The table holds 10 crystals that contain potassium. It lists their density and band gap. VASP 6.6.1 was used to compute these with AM05.

\begin{tabular}{lrr}
\hline
crystal & density (g/cm³) & band gap (eV) \\
\hline
K2MgH4 (I4/mmm) & 1.607 & 3.359 \\
K2LiFeH6 (P4/mmm) & 2.146 & 0.000 \\
KLiSe (P4/nmm) & 2.838 & 2.627 \\
KNa2Sb (Heusler) & 2.953 & 0.699 \\
K2FeCuH6 (P4/mmm) & 3.109 & 0.000 \\
KLi2Sb (Heusler) & 3.157 & 1.450 \\
K2FeAgH6 (P4/mmm) & 3.489 & 0.000 \\
K2FeAuH6 (P4/mmm) & 4.676 & 0.000 \\
KLaO2 (R-3m) & 4.729 & 3.852 \\
KNi2Se2 (I4/mmm) & 5.342 & 0.000 \\
\hline
\end{tabular}

Split the table by whether the crystals contain iron. The 4 that do have a mean band gap of 0.000 eV. The rest have 1.998 eV. The band gap and the density seem unrelated in this set. With AM05, calculated band gaps tend to be smaller than measured band gaps. Whether each of these crystals can be made remains open. Such calculations do not answer it. Some exist only on paper.